**Volume per atom, density, effective electron mass and effective hole mass of crystals of four elements**

For each of 16 crystals of four elements, the table gives volume per atom, density, effective electron mass and effective hole mass. These are PBE+U results obtained with SIESTA.

| crystal | structure | volume per atom (Å³) | density (g/cm³) | electron mass (mₑ) | hole mass (mₑ) |
|---|---|---|---|---|---|
| LuV2BiO8 | I-4 | 12.6 | 6.760 | 2.709 | 1.391 |
| TaNb2VO10 | Pm | 13.8 | 4.961 | 1.795 | 2.179 |
| YV2InO8 | I-4 | 11.9 | 5.049 | 1.735 | 2.481 |
| Ti2SnPb3O9 | Cmm2 | 13.7 | 7.894 | 1.012 | 0.616 |
| Li2NbBiO6 | R-3 | 11.9 | 5.732 | 0.968 | 2.451 |
| VCdBiO6 | P-1 | 14.1 | 6.122 | 0.891 | 1.447 |
| La2AlCu3O6 | C2/m | 15.5 | 5.292 | 0.796 | 2.541 |
| LaAl2Cu3O6 | C2/m | 12.7 | 5.234 | 0.544 | 1.810 |
| TiSnPb2O6 | P4mm | 14.0 | 8.023 | 0.507 | 0.647 |
| Cs2CuSbF6 | P4/mmm | 20.6 | 4.562 | 0.445 | 1.809 |
| ZrTiPb2O6 | P4mm | 14.2 | 7.611 | 0.319 | 0.564 |
| ZrTiPb2O6 | Amm2 | 14.0 | 7.705 | 0.307 | 0.576 |
| HfTiPb2O6 | P4mm | 13.9 | 8.822 | 0.306 | 0.553 |
| HfSi2SnO8 | Immm | 10.5 | 6.372 | 0.305 | 1.652 |
| HfTiPb2O6 | Fm-3m | 13.6 | 9.003 | 0.276 | 0.744 |
| Si2GeSnO8 | Immm | 9.8 | 5.326 | 0.263 | 1.404 |

Density ranges from 4.562 g/cm³ for Cs2CuSbF6 to 9.003 g/cm³ for HfTiPb2O6 (Fm-3m). As a tendency, effective hole mass is smaller in crystals whose density is higher. Against the tendency: density 5.292 g/cm³ for La2AlCu3O6 and 4.562 g/cm³ for Cs2CuSbF6, effective hole mass 2.541 mₑ and 1.809 mₑ. The effective hole mass of La2AlCu3O6 is thus larger despite its higher density.